Computed maximum shift of a host atom and density of states near the Fermi level for a set of silicon vacancies

The table below lists the maximum shift of a host atom and density of states near the Fermi level of 18 silicon vacancies. All values were calculated with PBEsol using GPAW 26.7.0.

| crystal | crystal structure | defect | max. shift of a host atom (Å) | DOS within 0.4 eV of the Fermi level (states/eV per atom) |
|---|---|---|---|---|
| Si4Ge3C | R3m | Si vacancy (site 2 of 4), cell of 31 atoms | 0.573 | 0.2 |
| Si6GeSn2C7 | P3m1 | Si vacancy (site 1 of 6), cell of 47 atoms | 0.344 | 0.2 |
| Si4GeSn2C5 | P3m1 | Si vacancy (site 1 of 4), cell of 35 atoms | 0.399 | 0.1 |
| Ti4Si3Ge | Fmmm | Si vacancy (next to 2 Ge, 2 Si and 8 Ti), cell of 31 atoms | 0.062 | 0.7 |
| TaSiC2 | P6_3mc | Si vacancy, cell of 31 atoms | 0.191 | 0.4 |
| Si2GeC | P3m1 | Si vacancy (site 4 of 6), cell of 35 atoms | 0.471 | 0.2 |
| ZrSiO | P4/nmm | Si vacancy, cell of 23 atoms | 0.217 | 0.3 |
| MoSiC2 | P6_3mc | Si vacancy, cell of 31 atoms | 0.328 | 0.4 |
| W2MoSi6 | Fmmm | Si vacancy (next to 3 Mo, 5 Si and 2 W), cell of 26 atoms | 0.127 | 0.3 |
| MoSiGe | Pnma | Si vacancy, cell of 23 atoms | 0.095 | 0.4 |
| YAlSi | Cmcm | Si vacancy, cell of 35 atoms | 0.069 | 0.3 |
| Si8GeC3 | P3m1 | Si vacancy (site 6 of 8), cell of 35 atoms | 0.411 | 0.2 |
| ZrTi3Si8 | C222 | Si vacancy (site 1 of 3), cell of 23 atoms | 0.103 | 0.5 |
| Si4GeSn3 | R3m | Si vacancy (site 3 of 4), cell of 31 atoms | 0.446 | 0.2 |
| HfSi | Pnma | Si vacancy, cell of 31 atoms | 0.111 | 0.4 |
| TiSi2 | Fddd | Si vacancy, cell of 35 atoms | 0.112 | 0.4 |
| SiGeC | P3m1 | Si vacancy (3-fold site), cell of 23 atoms | 1.926 | 0.1 |
| CoSi2 | fluorite | Si vacancy, cell of 23 atoms | 0.017 | 0.4 |

The maximum shift of a host atom ranges from 0.017 Å for the Si vacancy in CoSi2 to 1.926 Å for the Si vacancy in SiGeC. There is a tendency in the table for the maximum shift of a host atom to be smaller where the density of states near the Fermi level is higher. The Si vacancy in TaSiC2 and the Si vacancy in YAlSi are one example that goes against this tendency. The Si vacancy in TaSiC2 has the higher density of states near the Fermi level (0.4 states/eV per atom against 0.3 states/eV per atom), but its maximum shift of a host atom is larger: 0.191 Å against 0.069 Å. A further exception is the Si vacancy in Si4Ge3C compared with the Si vacancy in Si4GeSn2C5: its density of states near the Fermi level is higher (0.2 states/eV per atom against 0.1 states/eV per atom), yet its maximum shift of a host atom is larger (0.573 Å against 0.399 Å). The 8 crystals that contain carbon have a mean maximum shift of a host atom of 0.580 Å, while the others average 0.136 Å.